### Change in volume per atom, maximum gap near the Fermi level and distance to the site's neighbours of point defects in crystals that contain molybdenum

The change in volume per atom, maximum gap near the Fermi level and distance to the site's neighbours of 11 point defects in crystals that contain molybdenum are tabulated below. I obtained them from calculations with GFN1-xTB, carried out in tblite.

\begin{tabular}{lrrrrr}
\hline
crystal & crystal structure & defect & change in volume (\%) & max. gap near the Fermi level (eV) & mean distance to neighbours (Å) \\
\hline
Mo3SeS5 & Cm & 10\% Cl & 3.339 & 0.4 & 2.819 \\
WMoSe3S & P3m1 & 25\% Bi & 3.131 & 0.5 & 2.994 \\
MoSeS & R3m & 11.1\% Cl, −3\% biaxial strain in the (0001) plane & 1.413 & 0.8 & 2.637 \\
W3MoS8 & Pmm2 & Se-doped, cell of 24 atoms & 0.572 & 1.5 & 2.541 \\
MoSe2 & R3m & 4.17\% Cl, −0.75\% biaxial strain in the (0001) plane & 0.293 & 0.7 & 2.687 \\
WMoS4 & P-6m2 & Nb-doped, +3\% biaxial strain in the (0001) plane, cell of 24 atoms & -0.600 & 1.0 & 2.434 \\
MoS2 & P6\_3/mmc & Nb-doped, +1.5\% biaxial strain in the (0001) plane, cell of 24 atoms & -0.995 & 1.2 & 2.415 \\
WMo2Se3S3 & Cm & 16.7\% P & -1.809 & 0.8 & 2.474 \\
WMoSeS3 & Pm & P-doped, cell of 24 atoms & -2.095 & 0.8 & 2.504 \\
W3MoSe3S5 & Cm & As-doped, cell of 24 atoms & -2.861 & 0.9 & 2.540 \\
Mo4SeS7 & Pm & 14.3\% As & -4.389 & 0.5 & 2.626 \\
\hline
\end{tabular}

The maximum gap near the Fermi level ranges from 0.4 eV for Mo3SeS5 with 10% Cl to 1.5 eV for Se-doped W3MoS8. Sorting the table by maximum gap near the Fermi level puts most crystals in roughly the reverse order by distance to the site's neighbours, so a larger maximum gap near the Fermi level usually means a smaller distance to the site's neighbours. I find that Se-doped W3MoS8 and WMo2Se3S3 with 16.7% P break the tendency. Se-doped W3MoS8 has the larger maximum gap near the Fermi level (1.5 eV to 0.8 eV), while its distance to the site's neighbours, 2.541 Å, is larger than that of WMo2Se3S3 with 16.7% P, 2.474 Å. Mean maximum gap near the Fermi level: 0.7 eV for the 8 crystals that contain selenium, 1.2 eV for the others.